Below are the volume per atom, density and elastic constant C13 of 7 crystals that contain nickel, as calculated using PBE in VASP 6.6.1.

| crystal | structure | volume per atom (Å³) | density (g/cm³) | C13 (GPa) |
|---|---|---|---|---|
| LiNiIO6 | P312 | 11.5 | 4.644 | 12.8 |
| Fe2CoNi | P4/mmm | 11.5 | 8.279 | 167.1 |
| Ni2Pd | I4/mmm | 12.5 | 9.927 | 158.7 |
| NiRuSi4 | P4/mmm | 14.3 | 5.285 | 145.3 |
| NiAu | P4/mmm | 14.4 | 14.778 | 158.7 |
| ZrNiPtSi2 | I-4m2 | 15.1 | 8.840 | 151.4 |
| NiCuTe2 | P-3m1 | 19.7 | 7.943 | 63.0 |

Crystals whose elastic constant C13 is higher mostly show a higher density as well. Compare Fe2CoNi with Ni2Pd: elastic constant C13 167.1 GPa against 158.7 GPa, density 8.279 g/cm³ against 9.927 g/cm³. Here the higher elastic constant C13 comes with a lower density, contrary to the tendency.